# Data set: maximum zone-centre phonon frequency without LO shift, density and elastic constant C13 of crystals that contain germanium

The data set covers 13 crystals that contain germanium. For each of them the maximum zone-centre phonon frequency without LO shift, density and elastic constant C13 were calculated in SevenNet with SevenNet-l3i5, and the results are listed in the table.

| crystal | max. phonon at Γ, no LO shift (cm⁻¹) | density (g/cm³) | C13 (GPa) |
|---|---|---|---|
| NiWGe (I4mm) | 250 | 11.880 | 228 |
| NiPdGe (P-62m) | 251 | 9.497 | 147 |
| Hf3Co3SiGe2 (P-6) | 356 | 10.924 | 143 |
| MgZn3GeO6 (R3m) | 582 | 5.037 | 105 |
| TiPd4Ge (P-6m2) | 220 | 9.846 | 102 |
| HfPd4Ge (P-6m2) | 197 | 11.564 | 102 |
| Pd4GePb (P-6m2) | 192 | 11.522 | 98 |
| CoNiGe4 (R-3m) | 237 | 7.553 | 97 |
| AlCo4Ge (P-6m2) | 360 | 8.021 | 97 |
| Zn4SiGeO8 (P3m1) | 867 | 5.088 | 77 |
| VCd2Ge (P4/mmm) | 153 | 7.829 | 55 |
| Ge3Pb (P-4m2) | 214 | 6.229 | 42 |
| Ge3Sn3P8 (R3) | 323 | 4.409 | 29 |

A higher density mostly goes together with a higher elastic constant C13 in this set, with some exceptions. One departure from this trend is AlCo4Ge: its density of 8.021 g/cm³ is higher than that of MgZn3GeO6 (5.037 g/cm³), yet its elastic constant C13, 97 GPa, is lower than the 105 GPa of MgZn3GeO6. Of all entries, NiWGe has the highest elastic constant C13, at 228 GPa, while Ge3Sn3P8 has the lowest elastic constant C13, at 29 GPa. For the 3 crystals that contain nickel, the mean elastic constant C13 comes to 157 GPa, against 85 GPa for the other entries.